Calculated density and density of states near the Fermi level of crystals that contain germanium

All values below come from LDA calculations in CP2K and give the density and density of states near the Fermi level of 13 crystals that contain germanium.

```json
[
  {"crystal": "MnCoGe", "structure": "P6_3/mmc", "density (g/cm³)": 9.1, "DOS within 0.2 eV of the Fermi level (states/eV per atom)": 0.741},
  {"crystal": "Co3Ge2S2", "structure": "R-3m", "density (g/cm³)": 7.1, "DOS within 0.2 eV of the Fermi level (states/eV per atom)": 0.635},
  {"crystal": "Ni3Ge", "structure": "Cu3Au type", "density (g/cm³)": 9.7, "DOS within 0.2 eV of the Fermi level (states/eV per atom)": 0.562},
  {"crystal": "Zr2GeO3", "structure": "P-6m2", "density (g/cm³)": 6.5, "DOS within 0.2 eV of the Fermi level (states/eV per atom)": 0.487},
  {"crystal": "ZrNiGe2", "structure": "Pmn2_1", "density (g/cm³)": 8.0, "DOS within 0.2 eV of the Fermi level (states/eV per atom)": 0.387},
  {"crystal": "Al4GeC2", "structure": "R3m", "density (g/cm³)": 3.5, "DOS within 0.2 eV of the Fermi level (states/eV per atom)": 0.250},
  {"crystal": "Sc2Ge2Te5", "structure": "R3m", "density (g/cm³)": 5.9, "DOS within 0.2 eV of the Fermi level (states/eV per atom)": 0.202},
  {"crystal": "SiGe7", "structure": "R3", "density (g/cm³)": 5.7, "DOS within 0.2 eV of the Fermi level (states/eV per atom)": 0.147},
  {"crystal": "InGeSbS4", "structure": "I-4m2", "density (g/cm³)": 4.9, "DOS within 0.2 eV of the Fermi level (states/eV per atom)": 0.111},
  {"crystal": "Si5Ge2Sn", "structure": "P3m1", "density (g/cm³)": 3.9, "DOS within 0.2 eV of the Fermi level (states/eV per atom)": 0.108},
  {"crystal": "Ge5C", "structure": "I-4m2", "density (g/cm³)": 5.8, "DOS within 0.2 eV of the Fermi level (states/eV per atom)": 0.055},
  {"crystal": "SiGe2Sn", "structure": "P3m1", "density (g/cm³)": 5.1, "DOS within 0.2 eV of the Fermi level (states/eV per atom)": 0.044},
  {"crystal": "SiGe5Sn2", "structure": "R3m", "density (g/cm³)": 5.4, "DOS within 0.2 eV of the Fermi level (states/eV per atom)": 0.029}
]
```

The density ranges from 3.5 g/cm³ for Al4GeC2 to 9.7 g/cm³ for Ni3Ge. A higher density of states near the Fermi level mostly goes with a higher density. Exceptions exist, among them Al4GeC2 and Ge5C. The density of states near the Fermi level of Al4GeC2 is higher (0.250 states/eV per atom versus 0.055 states/eV per atom), while its density is lower (3.5 g/cm³ versus 5.8 g/cm³). A further exception involves Si5Ge2Sn and SiGe5Sn2. Of the two, Si5Ge2Sn has the higher density of states near the Fermi level (0.108 states/eV per atom versus 0.029 states/eV per atom) and yet the lower density (3.9 g/cm³ versus 5.4 g/cm³). Averaged over the 3 crystals that contain tin, the density is 4.8 g/cm³. The others average 6.6 g/cm³. Calculations with LDA usually underestimate volumes slightly. The densities are then slightly too high.